# Crystals that contain aluminium compared by elastic constant C13, elastic constant C11 and estimated Vickers hardness

The following values of the elastic constant C13, elastic constant C11 and estimated Vickers hardness refer to 8 crystals that contain aluminium and were obtained from PET-OMAD-S calculations performed with UPET.

```
crystal,structure,C13 (GPa),C11 (GPa),estimated Vickers hardness (GPa)
Al2InSbAs2,P3m1,31.92,87.0,4
GaAlP2,P-4m2,60.81,148.0,7
Al4AsP3,I-42m,60.48,114.8,6
GaAl3N4,P-4m2,148.19,371.4,17
InAlN2,R3m,90.08,266.1,11
AlIn5N6,P3m1,93.95,212.1,8
Al3Ga2BSb6,P3m1,26.88,91.0,4
Al5B2As7,R3m,42.46,131.3,6
```

A mean estimated Vickers hardness of 12 GPa is found for the 3 entries that contain nitrogen, compared with 5 GPa for the rest of the table. The elastic constant C11 and the estimated Vickers hardness tend to increase together: where the elastic constant C11 is higher, the estimated Vickers hardness is mostly higher too.